### A comparison of bulk modulus, longitudinal speed of sound, mean nearest-neighbour distance and Debye temperature in crystals of space group Cmcm that contain silicon

This table reports calculated bulk modulus, longitudinal speed of sound, mean nearest-neighbour distance and Debye temperature for 10 crystals of space group Cmcm that contain silicon. All values come from r2SCAN calculations performed in VASP.

```
crystal,bulk modulus (GPa),longitudinal speed of sound (km/s),mean nearest-neighbour distance (Å),elastic Debye temperature (K)
NbSi,196.5,7.2,2.5017,536.99
Si3C,133.8,9.9,1.9341,808.33
Si,85.0,8.5,2.3404,586.90
ZrSi2,129.8,7.3,2.5705,579.94
HfSi,163.1,5.4,2.5554,404.24
HfSi2,137.0,5.8,2.5526,456.37
ZrSi,149.1,7.0,2.5900,525.43
Si3Ge,91.0,7.6,2.3613,550.05
Si3Sn,78.3,6.4,2.4017,441.80
TiSi,153.8,8.1,2.4649,641.58
```

With a mean nearest-neighbour distance of 2.5900 Å, ZrSi stands at the top of the set. Si3C stands at the bottom, with 1.9341 Å. For most pairs of crystals in the table, the one with the higher longitudinal speed of sound has the smaller mean nearest-neighbour distance. One departure from the trend concerns ZrSi2 and Si3Sn. With 7.3 km/s against 6.4 km/s, ZrSi2 has the higher longitudinal speed of sound, but its mean nearest-neighbour distance (2.5705 Å) is larger than that of Si3Sn (2.4017 Å). Moving down the group for the element that varies gives TiSi 2.4649 Å, ZrSi 2.5900 Å, HfSi 2.5554 Å, a sequence in which the mean nearest-neighbour distance follows no single direction.